We calculated the band gaps of 9 crystals that contain sulfur with LDA, using the unnamed code. The results are shown in the table below. The column with the mean atomic mass is different from the others, because it depends only on the formula and not on any calculation.

```json
[
  {"crystal": "HgS (rock salt)", "mean atomic mass (u)": 116.33, "band gap (eV)": 0.00},
  {"crystal": "TiSeS (P3m1)", "mean atomic mass (u)": 52.97, "band gap (eV)": 0.00},
  {"crystal": "SnS2 (Fd-3m)", "mean atomic mass (u)": 60.94, "band gap (eV)": 0.91},
  {"crystal": "SnS (P-1)", "mean atomic mass (u)": 75.38, "band gap (eV)": 1.11},
  {"crystal": "ZnS (R3m)", "mean atomic mass (u)": 48.72, "band gap (eV)": 2.14},
  {"crystal": "ZnS (P3m1)", "mean atomic mass (u)": 48.72, "band gap (eV)": 2.15},
  {"crystal": "SiS2 (Ibam)", "mean atomic mass (u)": 30.74, "band gap (eV)": 2.46},
  {"crystal": "MgS (wurtzite)", "mean atomic mass (u)": 28.18, "band gap (eV)": 3.35},
  {"crystal": "MgS (P6_3mc)", "mean atomic mass (u)": 28.18, "band gap (eV)": 3.35}
]
```

In this table, a larger band gap mostly comes with a lower mean atomic mass. We should read this as a tendency, since not every pair of crystals follows it. One exception is given by SnS and TiSeS, with values of band gap of 1.11 eV and 0.00 eV and values of mean atomic mass of 75.38 u and 52.97 u. Here the crystal with the larger band gap, SnS, has the higher mean atomic mass.

Measured band gaps are usually larger than those calculated with LDA.